### Table of maximum atomic spin moment and gap between filled and empty levels: point defects in crystals that contain hydrogen

I computed the maximum atomic spin moment and gap between filled and empty levels for 10 point defects in crystals that contain hydrogen with PBEsol, using Quantum ESPRESSO 7.5, and collect the results in the following table.

```
crystal	crystal structure	defect	max. spin moment of an atom (μB)	gap between filled and empty levels (eV)
MnHO2	P2_1/c	12.5% Zn	3.2	0.00
CaH12I2O6	P321	Se-doped, cell of 42 atoms	0.3	0.27
CuPb2H4Cl2O4	P4mm	Cl vacancy (4-fold site), cell of 25 atoms	0.4	0.00
BaHCl	P4/nmm	Cl vacancy, cell of 23 atoms	0.0	0.51
LiHS	Pmc2_1	12.5% Mn	3.5	0.34
GaHO2	Pmn2_1	Mg-doped, cell of 32 atoms	0.1	0.00
Na2PHO4	P2_1	Cl-doped, cell of 32 atoms	0.2	0.58
CrH12IN4Cl2	C2/m	Br-doped, cell of 40 atoms	2.5	2.10
CsHSO4	P2_1/c	F-doped, cell of 28 atoms	0.1	1.13
Si3H	–	H vacancy, sheet, cell of 31 atoms	0.2	0.29
```

No clear tendency links the gap between filled and empty levels to the maximum atomic spin moment among these crystals. The maximum atomic spin moment ranges from 0.0 μB for the Cl vacancy in BaHCl up to 3.5 μB for LiHS with 12.5% Mn.